Calculations with SCAN in VASP provide the volume per atom, density and density of states near the Fermi level of 14 crystals of space group P3m1, which are given in the table below. Of the quantities listed, only the mean atomic mass is obtained from the formula rather than from the calculations.

| crystal | volume per atom (Å³) | density (g/cm³) | mean atomic mass (u) | DOS within 0.2 eV of the Fermi level (states/eV per atom) |
|---|---|---|---|---|
| Si5C | 16.67 | 2.530 | 25.41 | 0.051 |
| MgSiAs2 | 23.83 | 3.523 | 50.56 | 0.136 |
| Si5Ge2C3 | 13.54 | 3.947 | 32.17 | 0.201 |
| MgGeAs2 | 25.10 | 4.082 | 61.69 | 0.192 |
| MgSnAs2 | 27.67 | 4.393 | 73.21 | 0.070 |
| SiGeSn | 25.74 | 4.719 | 73.14 | 0.023 |
| MgPbAs2 | 28.87 | 5.484 | 95.34 | 0.092 |
| GePb | 31.45 | 7.387 | 139.91 | 0.274 |
| TaSiC2 | 12.20 | 7.931 | 58.26 | 0.454 |
| La2MgAu2Sn | 26.04 | 8.658 | 135.80 | 0.744 |
| Al4Ir2Ru2Mo | 16.44 | 8.869 | 87.83 | 0.703 |
| In2Cu3Ag | 16.30 | 8.967 | 88.02 | 0.310 |
| CuAg2Sn | 17.84 | 9.262 | 99.50 | 0.339 |
| Co2AgRh | 13.09 | 10.423 | 82.16 | 0.679 |

The highest density of states near the Fermi level is found for La2MgAu2Sn and the lowest for SiGeSn. As the density of states near the Fermi level increases, the density mostly increases too. Not every pair follows this pattern. For MgSiAs2 the density of states near the Fermi level is 0.136 states/eV per atom and for SiGeSn it is 0.023 states/eV per atom, so MgSiAs2 has the higher density of states near the Fermi level, yet the density of MgSiAs2, 3.523 g/cm³, is lower than the 4.719 g/cm³ of SiGeSn.